## Computed defect formation energy and maximum shift of a host atom for a set of silicon vacancies

For 14 silicon vacancies, the defect formation energy and maximum shift of a host atom were calculated with PET-OMat-S using UPET, and the results are collected in the table below.

\begin{tabular}{lrrrr}
\hline
crystal & crystal structure & defect & defect formation energy (eV) & max. shift of a host atom (Å) \\
\hline
TiPtSi & Pnma & Si vacancy, cell of 23 atoms & 2.47 & 0.125 \\
Co3NiSi8 & Pmmm & Si vacancy (next to 2 Co and 2 Ni), cell of 23 atoms & 1.78 & 0.157 \\
SiO2 & Pbcn & Si vacancy, cell of 23 atoms & 12.91 & 0.145 \\
PdPtSi2 & Pmn2\_1 & Si vacancy (site 2 of 2), cell of 31 atoms & 1.00 & 0.124 \\
CaZrCo4Si4 & C2/m & Si vacancy (site 1 of 2), cell of 29 atoms & 3.47 & 0.130 \\
Si7SnC8 & Pm & Si vacancy (site 7 of 7), cell of 31 atoms & 6.94 & 0.411 \\
BaSi2 & CdI2 type & Si vacancy, cell of 53 atoms & 0.69 & 0.255 \\
ZrTiPd2Si4 & Pm & Si vacancy (site 2 of 4), cell of 31 atoms & 0.84 & 0.375 \\
Si5Sn3 & Cmm2 & Si vacancy (site 3 of 3), cell of 31 atoms & 1.46 & 0.462 \\
SiGe5 & R3 & Si vacancy (site 2 of 2), cell of 23 atoms & 2.39 & 0.308 \\
Cr2MoSi6 & C222 & Si vacancy (next to 2 Cr, 3 Mo and 5 Si), cell of 35 atoms & 0.83 & 0.145 \\
Si7Ge5 & Cm & Si vacancy (site 7 of 7), cell of 23 atoms & 2.86 & 0.845 \\
Pd2Si & P-62m & Si vacancy (site 1 of 2), cell of 26 atoms & 0.02 & 0.751 \\
Si6GeC3 & Cm & Si vacancy (site 6 of 6), cell of 29 atoms & 1.42 & 0.412 \\
\hline
\end{tabular}

The maximum shift of a host atom ranges from 0.124 Å for the Si vacancy in PdPtSi2 to 0.845 Å for the Si vacancy in Si7Ge5. Sorting by maximum shift of a host atom does not bring the defect formation energy into any recognisable order. The 3 crystals that contain germanium have a mean maximum shift of a host atom of 0.522 Å, compared with 0.280 Å for the rest. Although the maximum shift of a host atom of the Si vacancy in Si7SnC8 (0.411 Å) is close to that of the Si vacancy in Si6GeC3 (0.412 Å), their defect formation energy differs markedly: 6.94 eV against 1.42 eV.